### Calculated mean nearest-neighbour distance and density of crystals of three elements

The following data cover 8 crystals of three elements. Their mean nearest-neighbour distance and density were calculated with PBEsol, using the unnamed plane-wave code. Mean atomic masses are taken from the formulae and do not come from the calculations.

| crystal | mean atomic mass (u) | mean nearest-neighbour distance (Å) | density (g/cm³) |
|---|---|---|---|
| VGeS4 (I4_1md) | 42 | 2.27 | 3.76 |
| LiInO (P4/mmm) | 46 | 2.15 | 5.77 |
| Al4CuW (Cmme) | 59 | 2.57 | 6.08 |
| InCuSe2 (Cmmm) | 84 | 2.50 | 6.70 |
| Cd3Se2S (C2/m) | 88 | 2.68 | 6.79 |
| Zr3C2N (P-31m) | 52 | 2.31 | 6.95 |
| Ta2Al5Cu (P4/mmm) | 70 | 2.69 | 7.57 |
| Ta8Ni3Pt (I4_122) | 152 | 2.55 | 15.97 |

- On the whole, a larger mean nearest-neighbour distance goes with a higher mean atomic mass.
- The tendency does not hold for Ta2Al5Cu and Ta8Ni3Pt. Here the crystal with the larger mean nearest-neighbour distance, Ta2Al5Cu (2.69 Å against 2.55 Å), has the lower mean atomic mass (70 u against 152 u).
- Al4CuW and InCuSe2 likewise break the trend. The mean nearest-neighbour distance of Al4CuW is larger, at 2.57 Å compared with 2.50 Å, whereas its mean atomic mass is lower: 59 u against 84 u for InCuSe2.
- A nearly identical mean nearest-neighbour distance need not mean a similar mean atomic mass, as Al4CuW (2.57 Å, 59 u) and Ta8Ni3Pt (2.55 Å, 152 u) show.
- The values of mean nearest-neighbour distance span the interval between LiInO, with 2.15 Å, and Ta2Al5Cu, with 2.69 Å.